The table below gives the density of states near the Fermi level and formation energy of 13 crystals of space group P2_1/m, calculated with r2SCAN in VASP. Mean atomic masses are derived from the formulas and are not outputs of the calculations. The calculations do not settle whether these crystals can all be made, and some are purely hypothetical.

| crystal | DOS within 0.2 eV of the Fermi level (states/eV per atom) | mean atomic mass (u) | formation energy (eV/atom) |
|---|---|---|---|
| SiSn2Pb | 0.07 | 118.18 | 0.1849 |
| Ge3C | 0.15 | 57.48 | 0.8455 |
| PdPtSi2 | 0.23 | 89.42 | −0.6177 |
| HfTiSi2 | 0.25 | 70.63 | −0.8072 |
| ZrHfSiGe | 0.29 | 92.61 | −0.8465 |
| NiPdGe2 | 0.33 | 77.59 | −0.3385 |
| NiCuAgSn | 0.39 | 87.20 | 0.0383 |
| HfNbSiGe | 0.39 | 93.03 | −0.6140 |
| Cu2Pt | 0.40 | 107.39 | −0.1402 |
| CoNiB2 | 0.44 | 34.81 | −0.2752 |
| TiIrSi2 | 0.48 | 74.06 | −0.6324 |
| WMo3 | 0.78 | 117.92 | 0.3700 |
| TiPt | 0.81 | 121.47 | −1.0126 |

The highest density of states near the Fermi level in the table belongs to TiPt, at 0.81 states/eV per atom, and the lowest to SiSn2Pb, at 0.07 states/eV per atom. In this table, the density of states near the Fermi level and the mean atomic mass show no clear relation to each other.